This table gathers calculated values of electron affinity, mean nearest-neighbour distance and band gap for 8 films that contain cadmium. The calculations used PBE and were run in VASP.

```
crystal,crystal structure,film,electron affinity (eV),mean nearest-neighbour distance (Å),band gap (eV)
CdSb2(100),Pna2_1,11.3 Å,3.603,2.83,0.795
CdSb4(001),P2_1/c,4.5 Å,3.738,2.83,0.500
Cd2SeS(100),Pmn2_1,4.3 Å,3.894,2.52,1.999
CdTe(11-20),wurtzite,11.6 Å,3.969,2.82,1.404
Zn2CdSe3(010),Imm2,18.7 Å,4.502,2.49,1.186
CdS(10-10),wurtzite,14.5 Å,4.581,2.52,1.366
Cd3Hg3Te2Se4(11-20),–,"7 Å, Se at the surface",4.688,2.72,0.765
CdMoSnO6(11-20),P312,5.3 Å,5.026,1.89,2.443
```

Crystals with a larger electron affinity tend to have a smaller mean nearest-neighbour distance. Cd3Hg3Te2Se4(11-20) and Zn2CdSe3(010) go against this trend: Cd3Hg3Te2Se4(11-20) has the larger electron affinity of the two (4.688 eV against 4.502 eV), yet its mean nearest-neighbour distance is larger (2.72 Å against 2.49 Å).